# Calculated band gap and ionisation energy of films with (11-20) faces

For each of 12 films with (11-20) faces, the table gives the band gap and ionisation energy as calculated with PBE in VASP.

```
crystal           crystal structure                     film  band gap (eV)  ionisation energy (eV)
Ge3C(11-20)                       –   7 Å, Ge at the surface          0.201                    4.48
CaAl2Si2(11-20)                   –   8 Å, Ca at the surface          0.442                    3.92
Al2InAs3(11-20)                P3m1                    6.2 Å          0.459                    5.23
Ga3InSb4(11-20)                 R3m                    8.9 Å          0.575                    4.56
LiGaTe2(11-20)                    –  11 Å, Te at the surface          0.671                    5.20
SiGe(11-20)                     R3m         13.9 Å, H-capped          0.832                    4.50
Ba2ScTaS6(11-20)                R-3                   10.6 Å          0.946                    5.82
ScH2Cl(11-20)                P6/mmm                    7.1 Å          1.156                    5.42
Ga2SbP(11-20)                   R3m                    4.1 Å          1.437                    5.19
Mg4CdS5(11-20)                  R3m                    8.1 Å          2.690                    6.24
BeSe(11-20)                wurtzite                    3.7 Å          3.762                    6.47
LiHF2(11-20)                   R-3m                    7.6 Å          7.352                    8.63
```

The values of ionisation energy span the interval between CaAl2Si2(11-20), with 3.92 eV, and LiHF2(11-20), with 8.63 eV. Where the band gap is larger, the ionisation energy is generally higher too. The tendency does not hold for SiGe(11-20) and Al2InAs3(11-20). Here the crystal with the larger band gap, SiGe(11-20) (0.832 eV against 0.459 eV), has the lower ionisation energy (4.50 eV against 5.23 eV).